## Point defects in crystals that contain iridium: density of states near the Fermi level, change in volume per atom and distance to the site's neighbours

Listed are 8 point defects in crystals that contain iridium together with their density of states near the Fermi level, change in volume per atom and distance to the site's neighbours. The values were calculated in VASP with PBEsol.

```
crystal  crystal structure                                             defect  DOS within 0.4 eV of the Fermi level (states/eV per atom)  change in volume (%)  mean distance to neighbours (Å)
TiIrO4                Cmmm                         Ga-doped, cell of 24 atoms                                                      0.354                  -0.8                            1.976
Ga3Ir             P4_2/mnm                                           12.5% Mn                                                      0.291                  -0.8                            2.414
Cr3Ir                Pm-3n                                           12.5% Ru                                                      1.353                  -0.2                            2.553
Ir3WO8                 R-3                                            12.5% N                                                      0.258                  -0.1                            1.934
LiIr3                 Imm2                                           16.7% Pd                                                      0.696                   0.2                            2.669
IrRu5                P-6m2                                           2.22% Ag                                                      0.811                   0.4                            2.716
IrWO4              P-42_1m                                             25% Nb                                                      0.407                   0.7                            2.004
Co5Ir3                Fmm2  16.7% Au, −3.6% biaxial strain in the (100) plane                                                      1.208                   1.6                            2.582
```

Among the crystals listed, IrRu5 with 2.22% Ag has the largest distance to the site's neighbours, at 2.716 Å, and Ir3WO8 with 12.5% N the smallest, at 1.934 Å. Crystals with a larger distance to the site's neighbours tend, on the whole, to have a higher density of states near the Fermi level as well. An exception is LiIr3 with 16.7% Pd compared with Cr3Ir with 12.5% Ru: its distance to the site's neighbours is larger, 2.669 Å against 2.553 Å, yet its density of states near the Fermi level, 0.696 states/eV per atom, is lower than the 1.353 states/eV per atom of Cr3Ir with 12.5% Ru. Of the crystals listed, 3 contain oxygen. Their distance to the site's neighbours averages 1.971 Å, while the remaining crystals average 2.587 Å.